**How point defects in crystals that contain mercury differ in outward shift of the neighbours and maximum shift of a host atom**

Here are 18 point defects in crystals that contain mercury, with their outward shift of the neighbours and maximum shift of a host atom as calculated with SevenNet-l3i5 using SevenNet.

```
crystal	crystal structure	defect	mean outward shift of neighbours (Å)	max. shift of a host atom (Å)
Cd2HgSeS2	P3m1	Hg-on-Cd antisite (next to 3 S and 1 Se), cell of 24 atoms	0.024	0.044
CdHgTeSe	Pmm2	Te-on-Hg antisite, cell of 32 atoms	0.022	0.326
Cd2Hg3Te3Se2	Cm	Hg vacancy (site 3 of 3), cell of 29 atoms	-0.299	0.332
ZnHgSeS	R3m	S vacancy, cell of 27 atoms	-0.055	1.863
HgPd	P4/mmm	Pd-on-Hg antisite, cell of 32 atoms	-0.033	0.072
InHg	R-3m	Hg vacancy, cell of 31 atoms	0.037	0.305
GaCuHg2Te4	I-4	Te vacancy, cell of 31 atoms	-0.310	1.906
Zn3Hg2Se5	Imm2	Zn-on-Hg antisite, cell of 30 atoms	-0.175	0.182
ZnCd2HgS4	P3m1	Hg-on-Cd antisite (site 2 of 2), cell of 32 atoms	0.022	0.034
ZnHgS2	R3m	Hg vacancy, cell of 27 atoms	-0.254	0.342
Cu6Hg3As4S12	R3	As vacancy (site 2 of 2), cell of 24 atoms	-0.025	0.240
CdHgSeS	R3m	S-on-Se antisite, cell of 28 atoms	-0.087	0.090
CdHg2Se3	P3m1	Hg-on-Se antisite (next to 4 Hg), cell of 24 atoms	0.170	0.265
Ba2CuHgS4	P4/mmm	Hg vacancy, cell of 31 atoms	0.223	0.669
Ba2CuHgO4	P4/mmm	O vacancy (6-fold site), cell of 31 atoms	0.009	0.163
ZnCd2HgTe4	I-4	Hg-on-Cd antisite (site 1 of 2), cell of 40 atoms	0.015	0.015
Cs2CdHgF6	Fm-3m	Cs vacancy, cell of 29 atoms	0.084	0.129
MgZn3HgS5	R3m	Hg-on-Zn antisite (site 1 of 3), cell of 30 atoms	0.177	0.184
```

The Hg vacancy in Ba2CuHgS4 tops the list for outward shift of the neighbours with 0.223 Å, while the Te vacancy in GaCuHg2Te4 comes last with −0.310 Å. As for maximum shift of a host atom and outward shift of the neighbours, the table gives no sign that one tracks the other.

The 4 crystals that contain tellurium have a mean outward shift of the neighbours of −0.143 Å, the others one of 0.008 Å. With a maximum shift of a host atom of 0.182 Å against 0.184 Å, the Zn-on-Hg antisite in Zn3Hg2Se5 and the Hg-on-Zn antisite in MgZn3HgS5 are close in that respect. Their outward shifts of the neighbours are not, at −0.175 Å and 0.177 Å.